The table lists the maximum zone-centre phonon frequency without LO shift and elastic constant C12 of 11 crystals that contain nitrogen, calculated with MACE-MPA-0 in MACE 0.3.16.

```
crystal             max. phonon at Γ, no LO shift (cm⁻¹)  C12 (GPa)
CsAuC2N2 (R-3)                                   2164.23      11.95
Zn2AlPN4 (I-4)                                    820.71     120.64
MgGeSbN (P3m1)                                    622.26      39.49
W3Mo5N8 (P-6m2)                                   617.39     331.98
TiMoN (I-4m2)                                     592.38     173.53
Zr2CrN3 (I4/mmm)                                  568.51     168.55
HfV4CN4 (R3m)                                     546.95     160.31
TiMoCN (R3m)                                      543.34     225.91
HfTi2MoN4 (P4/mmm)                                527.00     243.39
Hf2MoN3 (I4/mmm)                                  472.61     265.75
RuMoN2 (R-3m)                                     337.71     238.93
```

The maximum zone-centre phonon frequency without LO shift is highest for CsAuC2N2, at 2164.23 cm⁻¹, and lowest for RuMoN2, at 337.71 cm⁻¹. Crystals with a higher elastic constant C12 mostly have a lower maximum zone-centre phonon frequency without LO shift. The tendency does not hold for W3Mo5N8 and TiMoCN. Although W3Mo5N8 has a higher elastic constant C12 (331.98 GPa against 225.91 GPa), its maximum zone-centre phonon frequency without LO shift of 617.39 cm⁻¹ is higher than the 543.34 cm⁻¹ of TiMoCN. Also compare TiMoN with HfV4CN4. Although the elastic constant C12 of TiMoN is higher (173.53 GPa versus 160.31 GPa), its maximum zone-centre phonon frequency without LO shift is higher (592.38 cm⁻¹ versus 546.95 cm⁻¹). For the 3 entries that contain carbon, the mean maximum zone-centre phonon frequency without LO shift comes to 1084.84 cm⁻¹. The other entries average 569.82 cm⁻¹.